In this exercise we look at 9 crystals that contain indium. Their volume per atom and density were calculated with PBEsol, using VASP, and are listed in the table. The mean atomic mass follows from the chemical formula alone and did not need any calculation.

```
crystal,mean atomic mass (u),volume per atom (Å³),density (g/cm³)
K4InP2 (R-3m),47.6,36.37,2.17
Al3In5N8 (Cm),47.9,13.38,5.95
AlIn3N4 (Cm),53.4,14.10,6.29
InP (Imm2),72.9,25.51,4.75
InAs (rock salt),94.9,22.65,6.96
InSe (R3m),96.9,29.25,5.50
Ta3In2Se6 (P-6m2),113.3,23.52,8.00
In3Bi (ReO3 type),138.4,55.43,4.14
LaInPt4 (F-43m),172.3,18.55,15.43
```

On the whole, the density is lower where the volume per atom is larger. The tendency does not hold for Ta3In2Se6 and Al3In5N8: Ta3In2Se6 has the larger volume per atom, 23.52 Å³ against 13.38 Å³, but a higher density, 8.00 g/cm³ against 5.95 g/cm³. Although Ta3In2Se6 has the larger volume per atom, it is denser than Al3In5N8 because its atoms are heavier on average, 113.3 u against 47.9 u. Density is mean atomic mass divided by volume per atom, so the heavier atoms more than make up for the extra room. Looking at the volume per atom column, the largest value belongs to In3Bi (55.43 Å³) and the smallest to Al3In5N8 (13.38 Å³).